**Lattice thermal conductivity at 300 K, band gap and minimum optical phonon frequency across crystals of space group P-4m2**

We calculate the lattice thermal conductivity at 300 K, band gap and minimum optical phonon frequency of 8 crystals of space group P-4m2 with r2SCAN in VASP 6.6.1 and collect the values in the table below.

\begin{tabular}{lrrr}
\hline
crystal & lattice thermal conductivity at 300 K (W/(m K)) & band gap (eV) & min. optical phonon at Γ (cm⁻¹) \\
\hline
GaAlP2 & 53 & 1.887 & 133.74 \\
ScAl5N6 & 108 & 3.109 & 127.78 \\
Al5GaP6 & 52 & 1.898 & 89.22 \\
Ga2BiAs & 14 & 0.000 & 59.67 \\
Al5GaAs6 & 50 & 1.780 & 56.47 \\
MgCd3O4 & 13 & 0.605 & 55.04 \\
Al5GaSb6 & 41 & 1.271 & 44.07 \\
Cd2TeS & 5 & 0.920 & 42.41 \\
\hline
\end{tabular}

ScAl5N6 has the highest lattice thermal conductivity at 300 K in the table, 108 W/(m K), and Cd2TeS the lowest, 5 W/(m K). A larger band gap tends to go with a higher lattice thermal conductivity at 300 K. Compare Cd2TeS with Ga2BiAs: Cd2TeS has the larger band gap (0.920 eV versus 0.000 eV) but the lower lattice thermal conductivity at 300 K (5 W/(m K) versus 14 W/(m K)). Averaged over the 5 crystals that contain aluminium, the lattice thermal conductivity at 300 K is 61 W/(m K). The remaining crystals average 11 W/(m K). Along Al5GaP6 52 W/(m K), Al5GaAs6 50 W/(m K), Al5GaSb6 41 W/(m K), one element descends its group and the lattice thermal conductivity at 300 K falls step by step.